This table gives 11 crystals of space group I4/mmm with their minimum optical phonon frequency, transverse speed of sound and longitudinal speed of sound, calculated in MACE 0.3.16 with MACE-MPA-0+D3(BJ).

```json
[
  {"crystal": "LiAuO", "min. optical phonon at Γ (cm⁻¹)": 61.00, "transverse speed of sound (km/s)": 1.8, "longitudinal speed of sound (km/s)": 3.61},
  {"crystal": "Sr4Sb2O", "min. optical phonon at Γ (cm⁻¹)": 64.75, "transverse speed of sound (km/s)": 2.4, "longitudinal speed of sound (km/s)": 4.13},
  {"crystal": "Na4BrCl3", "min. optical phonon at Γ (cm⁻¹)": 71.39, "transverse speed of sound (km/s)": 2.5, "longitudinal speed of sound (km/s)": 4.18},
  {"crystal": "Ba3Lu2O6", "min. optical phonon at Γ (cm⁻¹)": 50.06, "transverse speed of sound (km/s)": 2.2, "longitudinal speed of sound (km/s)": 4.38},
  {"crystal": "Ba3Pb2O7", "min. optical phonon at Γ (cm⁻¹)": 49.77, "transverse speed of sound (km/s)": 2.4, "longitudinal speed of sound (km/s)": 4.45},
  {"crystal": "Mg3Zn2Se5", "min. optical phonon at Γ (cm⁻¹)": 39.75, "transverse speed of sound (km/s)": 3.0, "longitudinal speed of sound (km/s)": 5.10},
  {"crystal": "BaLi2Ta2O7", "min. optical phonon at Γ (cm⁻¹)": 69.90, "transverse speed of sound (km/s)": 3.1, "longitudinal speed of sound (km/s)": 5.35},
  {"crystal": "Ba3Sn2O7", "min. optical phonon at Γ (cm⁻¹)": 69.34, "transverse speed of sound (km/s)": 3.1, "longitudinal speed of sound (km/s)": 5.50},
  {"crystal": "La2ZnO4", "min. optical phonon at Γ (cm⁻¹)": 35.52, "transverse speed of sound (km/s)": 2.9, "longitudinal speed of sound (km/s)": 5.66},
  {"crystal": "Sr2SiO4", "min. optical phonon at Γ (cm⁻¹)": 145.54, "transverse speed of sound (km/s)": 4.1, "longitudinal speed of sound (km/s)": 6.96},
  {"crystal": "Sc2Al2InN5", "min. optical phonon at Γ (cm⁻¹)": -100.02, "transverse speed of sound (km/s)": 5.2, "longitudinal speed of sound (km/s)": 8.79}
]
```

Sorting by minimum optical phonon frequency gives no clear trend in longitudinal speed of sound. Of all entries, Sr2SiO4 has the highest minimum optical phonon frequency, 145.54 cm⁻¹, and Sc2Al2InN5 the lowest minimum optical phonon frequency, −100.02 cm⁻¹. For the 8 crystals that contain oxygen, mean minimum optical phonon frequency is 68.23 cm⁻¹. For all others it is 3.71 cm⁻¹.

Imaginary frequencies are written as negative values here. Any such value means the structure is not stable in this form.